Calculated values of distance to the site's neighbours and substitution energy for point defects in crystals that contain zirconium

Calculated distance to the site's neighbours and substitution energy of 9 point defects in crystals that contain zirconium are collected in the table. All values were obtained with PBE+D3(BJ) in VASP 6.6.1.

| crystal | crystal structure | defect | mean distance to neighbours (Å) | substitution energy (eV) |
|---|---|---|---|---|
| ZrSnO4 | P-3m1 | Cl-doped, cell of 24 atoms | 2.6891 | 2.065 |
| ZrHfSe4 | P-3m1 | P-doped, cell of 36 atoms | 2.5381 | 1.812 |
| ZrSnSe2S2 | P3m1 | Sb-doped, cell of 24 atoms | 2.6887 | 0.980 |
| ZrHfSe2S2 | P-3m1 | As-doped, cell of 24 atoms | 2.6703 | 2.534 |
| ZrSnTe4 | P-3m1 | Sb-doped, cell of 24 atoms | 2.9712 | 0.362 |
| ZrSn2Se5S | P3m1 | Bi-doped, cell of 36 atoms | 2.8296 | 0.931 |
| ZrHfSeS3 | P3m1 | Cl-doped, cell of 24 atoms | 2.6594 | -0.816 |
| Zr2HfSe6 | P-3m1 | Bi-doped, cell of 36 atoms | 2.8342 | 4.071 |
| ZrPtSe4 | P-3m1 | Al-doped, cell of 24 atoms | 2.5462 | -0.679 |

In this table, the distance to the site's neighbours and the substitution energy vary largely independently of each other.

Each defect is neutral, and its energy refers to exchange of atoms with the pure elements.